# On the Debye temperature and shear modulus of crystals of two elements

Using the unnamed code with PBEsol, the Debye temperature and shear modulus were computed for 12 crystals of two elements. The table below summarises the results.

```
crystal	structure	elastic Debye temperature (K)	shear modulus (GPa)
HgP4	P2_1/c	242.8	21
Ga2Au	CdI2 type	203.2	26
Ti3Ag5	Amm2	273.4	37
TiNb	Cmmm	304.1	37
ThSi	Pnma	248.7	42
MoPb2	P6_222	225.5	47
CuIr2	I4/mcm	243.4	54
Ni5Sn	R32	397.1	71
HfO2	Pbca	413.5	76
VNi2	Immm	512.2	99
CuIr	P-3m1	367.1	110
Rh7Sn	Fm-3m	456.2	136
```

The highest shear modulus in the table was that of Rh7Sn (136 GPa), and the lowest was that of HgP4 (21 GPa). A higher Debye temperature was usually found in the crystals whose shear modulus was higher. This tendency did not hold for CuIr2 and TiNb. Although CuIr2 had the higher shear modulus (54 GPa against 37 GPa), its Debye temperature of 243.4 K was lower than the 304.1 K of TiNb.